**Calculated formation energies for crystals of two elements**

The formation energies in the following table were computed in GPAW 26.7.0 with PBEsol, for 16 crystals of two elements. The mean atomic mass in the table is not a result of the calculations. It follows directly from the formula.

| crystal | structure | formation energy (eV/atom) | mean atomic mass (u) |
|---|---|---|---|
| PtIr3 | Pmmn | 0.0534 | 193 |
| Ta2Se | P4/nmm | −0.4808 | 147 |
| Ta2N | R-3m | −0.8554 | 125 |
| SrIn3 | Cu3Au type | −0.3301 | 108 |
| CaAg5 | P6/mmm | −0.1585 | 97 |
| Mn3Pt | P6_3/mmc | −0.2183 | 90 |
| NiAg | Cmmm | 0.3276 | 83 |
| SnP | zinc blende | 0.2347 | 75 |
| RhSi | Pnma | −0.8547 | 65 |
| Ge3C | Imm2 | 0.4213 | 57 |
| SiGe | P6_3mc | 0.0245 | 50 |
| AgSi3 | P6_3/mmc | 0.4685 | 48 |
| P2Se | I4_1/amd | 0.1726 | 47 |
| NiS | zinc blende | −0.4072 | 45 |
| SrO2 | I4_1/amd | −1.1661 | 40 |
| LiCu | CsCl type | 0.0773 | 35 |

Comparing the mean atomic mass with the formation energy, there is no clear relation between them for this set of crystals. For the 3 crystals that contain silver, the average formation energy is 0.2125 eV/atom. For all the others it is −0.2561 eV/atom.